**Crystals that contain boron: computed elastic constant C12, elastic constant C13, longitudinal speed of sound and formation energy**

The table lists elastic constant C12, elastic constant C13, longitudinal speed of sound and formation energy for 12 crystals that contain boron, calculated at the PET-OMAD-S level with UPET 0.3.1.

| crystal | structure | C12 (GPa) | C13 (GPa) | longitudinal speed of sound (km/s) | formation energy (eV/atom) |
|---|---|---|---|---|---|
| In4BSb4As | R3m | 33 | 33 | 3.65 | 0.15 |
| Ga3InB2P6 | P-4m2 | 42 | 67 | 6.39 | -0.17 |
| In4B2Sb3P3 | P3m1 | 43 | 40 | 4.35 | 0.12 |
| HfB2 | P6/mmm | 48 | 127 | 6.66 | -1.05 |
| Hf3NbB8 | P6/mmm | 50 | 141 | 6.97 | -0.99 |
| ScB2 | P6/mmm | 54 | 60 | 10.58 | -0.89 |
| Y3ZrB8 | P6/mmm | 58 | 73 | 8.37 | -0.74 |
| InBPN | P3m1 | 73 | 66 | 6.51 | -0.20 |
| Cd3Sn3B2C2 | P-6m2 | 75 | 54 | 4.29 | 0.93 |
| Hf3AlB8 | P6/mmm | 86 | 126 | 7.01 | -0.77 |
| HfNb3B8 | P6/mmm | 91 | 177 | 7.93 | -0.86 |
| Al3Ga2BN6 | P3m1 | 199 | 112 | 8.34 | -0.99 |

- In general, the formation energy is lower where the elastic constant C13 is higher.
- The tendency does not hold for Y3ZrB8 and ScB2. With a higher elastic constant C13 (73 GPa against 60 GPa), Y3ZrB8 still has a higher formation energy (-0.74 eV/atom against -0.89 eV/atom).
- Averaged over the 4 crystals that contain hafnium, the formation energy is -0.92 eV/atom, compared with -0.22 eV/atom for the rest.
- The formation energies span -1.05 eV/atom (HfB2) to 0.93 eV/atom (Cd3Sn3B2C2).